**Calculated elastic constant C12, elastic constant C11 and estimated Vickers hardness of crystals of two elements**

For 13 crystals of two elements, this entry gives elastic constant C12, elastic constant C11 and estimated Vickers hardness as obtained from PW91 calculations in GPAW 26.7.0.

\begin{tabular}{lrrr}
\hline
crystal & C12 (GPa) & C11 (GPa) & estimated Vickers hardness (GPa) \\
\hline
BN (wurtzite) & 130.8 & 930.85 & 58.12 \\
GaN (wurtzite) & 130.2 & 330.65 & 15.03 \\
AlN (wurtzite) & 130.0 & 377.02 & 18.29 \\
InN (zinc blende) & 104.9 & 162.60 & 7.99 \\
InN (wurtzite) & 95.4 & 204.68 & 8.24 \\
BAs (zinc blende) & 64.8 & 268.14 & 18.98 \\
AlP (zinc blende) & 61.6 & 126.42 & 7.14 \\
AlAs (zinc blende) & 49.6 & 104.77 & 6.05 \\
InP (zinc blende) & 47.1 & 88.69 & 4.81 \\
GaAs (zinc blende) & 43.9 & 100.36 & 6.03 \\
InAs (zinc blende) & 39.0 & 72.34 & 3.85 \\
AlSb (zinc blende) & 36.2 & 77.44 & 4.42 \\
GaSb (zinc blende) & 32.1 & 73.79 & 4.38 \\
\hline
\end{tabular}

In this set the estimated Vickers hardness is highest for BN (58.12 GPa) and lowest for InAs (3.85 GPa). In most cases, a crystal whose elastic constant C11 is higher also has a higher estimated Vickers hardness.

Against the trend, GaN combines a higher elastic constant C11 than BAs (330.65 GPa versus 268.14 GPa) with a lower estimated Vickers hardness (15.03 GPa versus 18.98 GPa). With each step down the group, the estimated Vickers hardness decreases: BN 58.12 GPa, AlN 18.29 GPa, GaN 15.03 GPa, InN (wurtzite) 8.24 GPa. Averaged over the 9 crystals that have the zinc-blende structure, the estimated Vickers hardness is 7.07 GPa, against 24.92 GPa for the rest.